The table below lists the mean nearest-neighbour distance, estimated Vickers hardness, Debye temperature and elastic constant C11 of 8 crystals of three elements, calculated with PET-OMAD-S in UPET.

| crystal | structure | mean nearest-neighbour distance (Å) | estimated Vickers hardness (GPa) | elastic Debye temperature (K) | C11 (GPa) |
|---|---|---|---|---|---|
| Ga2In5N7 | R3m | 2.0710 | 8.62 | 400.05 | 225.55 |
| Al2AsP | P2_13 | 2.3738 | 6.16 | 426.81 | 124.53 |
| Al5As2P3 | R3m | 2.3888 | 5.96 | 438.54 | 138.10 |
| Si4Ge5Sn | I-4m2 | 2.4282 | 5.58 | 340.71 | 126.60 |
| Si2Ge3Sn | I-4m2 | 2.4500 | 4.74 | 301.97 | 114.87 |
| Al5SbAs4 | R3m | 2.4751 | 4.98 | 336.59 | 109.95 |
| Al3InSb4 | P-43m | 2.6879 | 3.99 | 252.62 | 72.52 |
| In3Sb2As | P3m1 | 2.7284 | 3.10 | 198.54 | 72.64 |

The elastic constant C11 ranged from 72.52 GPa for Al3InSb4 to 225.55 GPa for Ga2In5N7. As a tendency, a higher elastic constant C11 went with a smaller mean nearest-neighbour distance in this table. Comparing Al5As2P3 with Al2AsP gave an exception. Al5As2P3 had a higher elastic constant C11, 138.10 GPa against 124.53 GPa, and still a mean nearest-neighbour distance that was larger, 2.3888 Å against 2.3738 Å. For the 3 crystals that contain antimony, the mean elastic constant C11 came to 85.04 GPa, compared with 145.93 GPa for the others.